Listed below are the volume per atom, density and maximum atomic spin moment of 9 crystals of space group P4/nmm. All values were calculated with PBE in GPAW.

| crystal | volume per atom (Å³) | density (g/cm³) | max. spin moment of an atom (μB) |
|---|---|---|---|
| NaMnP | 16.7 | 3.6 | 1.471 |
| NaMnAs | 19.9 | 4.2 | 3.429 |
| NaMnSb | 24.2 | 4.6 | 3.561 |
| Sr2FeO3F | 14.3 | 4.9 | 3.498 |
| LiMnAs | 15.0 | 5.1 | 1.730 |
| KMnBi | 31.1 | 5.4 | 3.843 |
| RbMnBi | 33.8 | 5.7 | 3.879 |
| NaMnBi | 25.7 | 6.2 | 3.714 |
| Fe2Sb | 16.1 | 8.0 | 2.508 |

In the table, the largest maximum atomic spin moment belongs to RbMnBi (3.879 μB) and the smallest maximum atomic spin moment to NaMnP (1.471 μB). Where the volume per atom is larger, the maximum atomic spin moment is mostly larger as well. Against this tendency, NaMnP has a larger volume per atom than Sr2FeO3F (16.7 Å³ and 14.3 Å³) and still a smaller maximum atomic spin moment (1.471 μB and 3.498 μB). The 3 crystals that contain bismuth have a mean maximum atomic spin moment of 3.812 μB, the others one of 2.700 μB.